# Point defects in crystals that contain iridium: maximum shift of a host atom, density of states near the Fermi level and outward shift of the neighbours

Each row is one of 12 point defects in crystals that contain iridium. The columns hold maximum shift of a host atom, density of states near the Fermi level and outward shift of the neighbours. The values come from r2SCAN calculations run in VASP 6.6.1.

```
crystal     crystal structure                                                defect  max. shift of a host atom (Å)  DOS within 0.4 eV of the Fermi level (states/eV per atom)  mean outward shift of neighbours (Å)
AlIr3              Cu3Au type                   Ir-on-Al antisite, cell of 32 atoms                          0.011                                                        0.8                                 -0.01
Nb3Ir                   Pm-3n                   Nb-on-Ir antisite, cell of 32 atoms                          0.021                                                        0.7                                  0.02
V3Ir                    Pm-3n                    V-on-Ir antisite, cell of 32 atoms                          0.023                                                        0.7                                 -0.02
IrWO6                  P4/mmm                    W-on-Ir antisite, cell of 32 atoms                          0.026                                                        0.4                                  0.00
Cu7Ir                  P4/mmm            Cu vacancy (site 2 of 4), cell of 31 atoms                          0.027                                                        0.6                                 -0.02
CuIr                   P4/mmm                          Cu vacancy, cell of 31 atoms                          0.045                                                        1.3                                 -0.04
Be2AlGaIr4               R-3m                          Be vacancy, cell of 31 atoms                          0.051                                                        0.4                                  0.00
PtIr7                    Cmmm                          Pt vacancy, cell of 31 atoms                          0.072                                                        1.0                                 -0.05
AlIr                     R-3m                   Al-on-Ir antisite, cell of 32 atoms                          0.072                                                        0.5                                  0.01
LiGa2Ir               Heusler                   Ga-on-Ir antisite, cell of 32 atoms                          0.077                                                        0.3                                  0.08
PtIr                     R-3m                          Pt vacancy, cell of 31 atoms                          0.107                                                        1.2                                 -0.06
Al3Cu3Ir2                P3m1  Ir vacancy (next to 6 Al and 5 Cu), cell of 31 atoms                          0.330                                                        0.3                                  0.04
```

The outward shift of the neighbours ranges from -0.06 Å for the Pt vacancy in PtIr to 0.08 Å for the Ga-on-Ir antisite in LiGa2Ir. Crystals with a higher density of states near the Fermi level mostly have a smaller outward shift of the neighbours. Compare the Nb-on-Ir antisite in Nb3Ir with the W-on-Ir antisite in IrWO6. The density of states near the Fermi level of the Nb-on-Ir antisite in Nb3Ir, 0.7 states/eV per atom, is higher than the 0.4 states/eV per atom of the W-on-Ir antisite in IrWO6. The outward shift of the neighbours of the Nb-on-Ir antisite in Nb3Ir, 0.02 Å, is larger than the 0.00 Å of the W-on-Ir antisite in IrWO6. This goes against the tendency.